### Calculated maximum atomic spin moment and maximum shift of a host atom for point defects in crystals that contain scandium

For 9 point defects in crystals that contain scandium, the maximum atomic spin moment and maximum shift of a host atom were calculated with PBEsol using VASP, and the results are given below.

```json
[
  {"crystal": "ScInN2", "crystal structure": "P2/m", "defect": "In vacancy (site 1 of 2), cell of 23 atoms", "max. spin moment of an atom (μB)": 0.19, "max. shift of a host atom (Å)": 0.113},
  {"crystal": "MgSc2O4", "crystal structure": "spinel", "defect": "Sc vacancy, cell of 27 atoms", "max. spin moment of an atom (μB)": 0.40, "max. shift of a host atom (Å)": 0.259},
  {"crystal": "ScGaIn2O6", "crystal structure": "R3", "defect": "Ga vacancy, cell of 39 atoms", "max. spin moment of an atom (μB)": 0.28, "max. shift of a host atom (Å)": 0.261},
  {"crystal": "ScAlO3", "crystal structure": "R32", "defect": "Al vacancy, cell of 39 atoms", "max. spin moment of an atom (μB)": 0.26, "max. shift of a host atom (Å)": 0.285},
  {"crystal": "Sc2AlGaO6", "crystal structure": "R3", "defect": "Al vacancy, cell of 39 atoms", "max. spin moment of an atom (μB)": 0.33, "max. shift of a host atom (Å)": 0.288},
  {"crystal": "YScTa2O8", "crystal structure": "P2", "defect": "Y interstitial, cell of 25 atoms", "max. spin moment of an atom (μB)": 0.31, "max. shift of a host atom (Å)": 0.635},
  {"crystal": "ScAlInN3", "crystal structure": "P3m1", "defect": "N interstitial, cell of 49 atoms", "max. spin moment of an atom (μB)": 0.34, "max. shift of a host atom (Å)": 0.717},
  {"crystal": "Sc3Al3WO12", "crystal structure": "R3", "defect": "Al vacancy, cell of 37 atoms", "max. spin moment of an atom (μB)": 0.54, "max. shift of a host atom (Å)": 0.790},
  {"crystal": "ScInSi2O7", "crystal structure": "C2", "defect": "Si vacancy, cell of 32 atoms", "max. spin moment of an atom (μB)": 0.73, "max. shift of a host atom (Å)": 1.302}
]
```

The largest maximum shift of a host atom was found for the Si vacancy in ScInSi2O7, at 1.302 Å. The smallest maximum shift of a host atom belonged to the In vacancy in ScInN2, at 0.113 Å. As a tendency, the maximum atomic spin moment was larger for crystals with a larger maximum shift of a host atom. One exception was the Y interstitial in YScTa2O8: its maximum shift of a host atom was larger than that of the Sc vacancy in MgSc2O4 (0.635 Å against 0.259 Å), yet its maximum atomic spin moment was smaller (0.31 μB against 0.40 μB).